**Calculated band gaps for crystals that contain oxygen**

For this comparison I took 8 crystals that contain oxygen and calculated their band gaps with PBE+U, using VASP. Before these calculations, I had relaxed the crystal structures with PBE. I include the mean atomic mass for reference. It depends only on the formula.

\begin{tabular}{lrr}
\hline
crystal & band gap (eV) & mean atomic mass (u) \\
\hline
LaY3O6 (Pm) & 3.99 & 50 \\
SrZrAl2O6 (Imm2) & 3.54 & 33 \\
Sr2HfTiO6 (P4/mmm) & 2.15 & 50 \\
LaCeTeO2 (I4mm) & 2.01 & 88 \\
InAgO2 (P6\_3/mmc) & 0.25 & 64 \\
AlAgSb4O12 (P2/m) & 0.00 & 45 \\
RuSO (Cmmm) & 0.00 & 50 \\
LaGdV2O6 (P4/mmm) & 0.00 & 49 \\
\hline
\end{tabular}

In this table I find no clear connection between the mean atomic mass and the band gap.